Here we look at 6 point defects in crystals that contain oxygen. For each one the table gives distance to the site's neighbours, maximum atomic spin moment and substitution energy, calculated with LDA using VASP.

| crystal | crystal structure | defect | mean distance to neighbours (Å) | max. spin moment of an atom (μB) | substitution energy (eV) |
|---|---|---|---|---|---|
| MnCr2O4 | I4_1md | Pd-doped, cell of 28 atoms | 2.135 | 3.964 | 3.86 |
| SiO2 | P4_12_12 | B-doped, cell of 24 atoms | 1.446 | 0.187 | 4.04 |
| Na2SiO3 | Cmc2_1 | N-doped, cell of 36 atoms | 1.709 | 0.402 | 5.22 |
| MgZnO2 | P-4m2 | Cu-doped, cell of 32 atoms | 1.953 | 0.549 | 5.25 |
| LiAlO2 | R-3m | Zn-doped, cell of 64 atoms | 2.189 | 0.304 | 5.95 |
| SrCaO2 | R-3m | P-doped, cell of 28 atoms | 2.701 | 0.299 | 7.34 |

The largest distance to the site's neighbours in this set belongs to P-doped SrCaO2, and the smallest distance to the site's neighbours belongs to B-doped SiO2. Their values are 2.701 Å and 1.446 Å. Compare the columns for distance to the site's neighbours and substitution energy. Where the distance to the site's neighbours is larger, the substitution energy is mostly higher too. Not every pair fits. Compare Pd-doped MnCr2O4 (distance to the site's neighbours 2.135 Å, substitution energy 3.86 eV) with N-doped Na2SiO3 (distance to the site's neighbours 1.709 Å, substitution energy 5.22 eV). The distance to the site's neighbours is larger for Pd-doped MnCr2O4, and yet the substitution energy is lower.

We treat the defects as neutral. Each energy assumes that atoms are exchanged with the pure elements.